# Calculated maximum zone-centre phonon frequency without LO shift, mean nearest-neighbour distance, transverse speed of sound and shear modulus of crystals of space group Cm that contain lead

We calculated the maximum zone-centre phonon frequency without LO shift, mean nearest-neighbour distance, transverse speed of sound and shear modulus of 13 crystals of space group Cm that contain lead with PET-OMat-S in UPET, and the table summarizes the results.

| crystal | max. phonon at Γ, no LO shift (cm⁻¹) | mean nearest-neighbour distance (Å) | transverse speed of sound (km/s) | shear modulus (GPa) |
|---|---|---|---|---|
| GePb6C | 625.68 | 2.60 | 1.0 | 8.14 |
| MgPb4SeS4 | 230.77 | 2.82 | 2.0 | 26.08 |
| Cd5PbS6 | 278.66 | 2.59 | 1.6 | 11.74 |
| Zn3PbTe2SeS | 277.44 | 2.54 | 1.5 | 13.13 |
| Ge2PbTe2Se | 169.04 | 2.77 | 1.5 | 14.95 |
| CdPbSeS | 279.56 | 2.67 | 1.0 | 6.00 |
| Si5Ge4PbC2 | 727.01 | 2.15 | 3.4 | 54.19 |
| Zn4Pb4SeS7 | 322.87 | 2.47 | 1.7 | 16.16 |
| Si10GePb | 482.73 | 2.40 | 3.7 | 48.01 |
| Zn2HgPbTe4 | 171.41 | 2.75 | 1.2 | 8.74 |
| GePb3C2 | 451.75 | 2.41 | 1.9 | 29.80 |
| Zn2Pb3Se2S3 | 312.25 | 2.51 | 1.4 | 11.63 |
| SiSn3Pb2 | 291.97 | 2.75 | 1.6 | 15.70 |

The transverse speed of sound and the shear modulus tend to go together in this table: a higher transverse speed of sound usually comes with a higher shear modulus. Cd5PbS6 and Ge2PbTe2Se go against this trend. Cd5PbS6 has the higher transverse speed of sound of the two (1.6 km/s against 1.5 km/s), yet its shear modulus (11.74 GPa) is lower than that of Ge2PbTe2Se (14.95 GPa). If we separate out the 3 crystals that contain silicon, their mean transverse speed of sound comes to 2.9 km/s, against 1.5 km/s for the rest.